## Calculated mean nearest-neighbour distance and lattice parameter c of crystals of space group P-4m2 that contain ruthenium

Here we compare 9 crystals of space group P-4m2 that contain ruthenium. For each, the table gives the mean nearest-neighbour distance and lattice parameter c. These were calculated with PBEsol, using GPAW.

| crystal | mean nearest-neighbour distance (Å) | c (Å) |
|---|---|---|
| ScZrNi3Ru3 | 2.65 | 7.41 |
| TaCo3Ru3Mo | 2.62 | 7.39 |
| Al2RuMo5 | 2.51 | 4.92 |
| TaNbCo3Ru3 | 2.62 | 7.42 |
| NbCo3Cu3Ru | 2.56 | 7.32 |
| Nb2Co3Ru3 | 2.61 | 7.42 |
| TiTaCo3Ru3 | 2.61 | 7.43 |
| Al2Ni2CuRu | 2.39 | 5.22 |
| Co2Ni3Ru3 | 2.52 | 7.25 |

The mean nearest-neighbour distance is largest for ScZrNi3Ru3 (2.65 Å). It is smallest for Al2Ni2CuRu (2.39 Å). The mean nearest-neighbour distance and the lattice parameter c tend to go together. A larger mean nearest-neighbour distance mostly comes with a larger lattice parameter c. Compare ScZrNi3Ru3 with TiTaCo3Ru3. The mean nearest-neighbour distance of ScZrNi3Ru3 is larger, 2.65 Å against 2.61 Å. But the lattice parameter c of ScZrNi3Ru3 is smaller, 7.41 Å against 7.43 Å. TaCo3Ru3Mo and Nb2Co3Ru3 give another counterexample. Here TaCo3Ru3Mo has a larger mean nearest-neighbour distance than Nb2Co3Ru3, at 2.62 Å versus 2.61 Å. But the lattice parameter c of TaCo3Ru3Mo is smaller, at 7.39 Å versus 7.42 Å. Al2RuMo5 and Co2Ni3Ru3 have nearly the same mean nearest-neighbour distance: 2.51 Å and 2.52 Å. Their lattice parameter c differs clearly: 4.92 Å against 7.25 Å.